Using PBE as implemented in Quantum ESPRESSO 7.5, the ionisation energy and electron affinity of 11 films with (100) faces were calculated. The results are shown below.

| crystal | crystal structure | film | ionisation energy (eV) | electron affinity (eV) |
|---|---|---|---|---|
| Si3Pb2C5(100) | C2 | 7.5 Å | 3.70 | 3.40 |
| La4Se3N2(100) | Pnnm | 10.8 Å | 4.29 | 3.45 |
| Mg2ZnO3(100) | C2/m | 6.4 Å | 5.17 | 2.86 |
| Cd2HgTe2Se(100) | I-4m2 | 9.2 Å | 5.21 | 4.34 |
| Al2GaP3(100) | I-4m2 | 7.8 Å | 5.64 | 4.26 |
| ZnO(100) | P4_2/mnm | 8.4 Å | 5.64 | 4.50 |
| Zn4CdSe5(100) | I-4m2 | 8.2 Å | 5.65 | 4.05 |
| Zn2CdS3(100) | I-4m2 | 3.9 Å | 5.96 | 3.60 |
| AlGaO3(100) | C2/m | 5.9 Å | 6.84 | 3.85 |
| HfGeO4(100) | Cmmm | 13.1 Å | 7.84 | 6.76 |
| TiGeO4(100) | P-42_1m | 9.1 Å | 7.86 | 5.76 |

In general, the electron affinity tends to be larger where the ionisation energy is higher, though not in every case. Not every pair follows the pattern. For Zn2CdS3(100) and Cd2HgTe2Se(100), the ionisation energies are 5.96 eV and 5.21 eV, so Zn2CdS3(100) has the higher ionisation energy, yet the electron affinities are 3.60 eV and 4.34 eV, and the electron affinity of Zn2CdS3(100) is the smaller one. AlGaO3(100) and ZnO(100) form a further exception. The ionisation energy of AlGaO3(100) is higher (6.84 eV versus 5.64 eV), while its electron affinity (3.85 eV) is smaller than that of ZnO(100) (4.50 eV).